Survey of c-axis phonon-limited hole mobility at 300 K and lattice parameter c in crystals of space group R-3m that contain sulfur

Calculations with r2SCAN in VASP 6.6.1 gave the c-axis phonon-limited hole mobility at 300 K and lattice parameter c of the 7 crystals of space group R-3m that contain sulfur shown below. For the mobility, the bands were fitted to HSE06 in VASP, and the electron–phonon couplings come from a GGA in Quantum ESPRESSO.

| crystal | c-axis phonon-limited hole mobility at 300 K (cm²/(V s)) | c (Å) |
|---|---|---|
| Mg2SeS | 6 | 18.467 |
| Mg2TeS | 7 | 19.372 |
| NaScS2 | 7 | 19.654 |
| AlAgS2 | 24 | 21.833 |
| InAuS2 | 47 | 21.904 |
| GaAuS2 | 64 | 21.492 |
| ScAuS2 | 174 | 21.912 |

Where the c-axis phonon-limited hole mobility at 300 K is higher, the lattice parameter c is mostly larger too. Compare GaAuS2 and AlAgS2. The c-axis phonon-limited hole mobility at 300 K is higher for GaAuS2 (64 cm²/(V s)) than for AlAgS2 (24 cm²/(V s)), while the lattice parameter c is smaller for GaAuS2 (21.492 Å) than for AlAgS2 (21.833 Å). The highest c-axis phonon-limited hole mobility at 300 K in the table belongs to ScAuS2 (174 cm²/(V s)), the lowest to Mg2SeS (6 cm²/(V s)).